For this part of the report, 9 point defects in crystals that contain silicon were calculated with PBEsol in VASP 6.6.1, and their change in volume per atom, density of states near the Fermi level and distance to the site's neighbours are given in the table.

| crystal | crystal structure | defect | change in volume (%) | DOS within 0.4 eV of the Fermi level (states/eV per atom) | mean distance to neighbours (Å) |
|---|---|---|---|---|---|
| NbReSi | P-62m | 16.7% Hf | 0.93 | 0.502 | 2.811 |
| PtSi | Pnma | 25% In | 6.96 | 0.227 | 2.761 |
| TaSi2 | P6_422 | Zr-doped, cell of 27 atoms | 1.29 | 0.289 | 2.728 |
| ZrTi2TaSi8 | Pmm2 | 3.12% Sb | 1.55 | 0.383 | 2.713 |
| Si4GeSn3 | P2 | 16.7% As | -2.33 | 0.175 | 2.598 |
| Si2GeC | Cm | 25% As | 0.19 | 0.149 | 2.380 |
| TaSiC2 | P3m1 | 6.25% P | 2.73 | 0.258 | 2.279 |
| Si7Ge | R-3m | N-doped, +0.8% biaxial strain in the (0001) plane, cell of 32 atoms | -2.82 | 0.442 | 2.235 |
| Ti3SiC2 | P6_3/mmc | 8.33% N | -0.51 | 0.310 | 2.106 |

NbReSi with 16.7% Hf came out with the highest density of states near the Fermi level, 0.502 states/eV per atom, and Si2GeC with 25% As with the lowest density of states near the Fermi level, 0.149 states/eV per atom. Across the table, the density of states near the Fermi level did not follow the change in volume per atom in any clear way.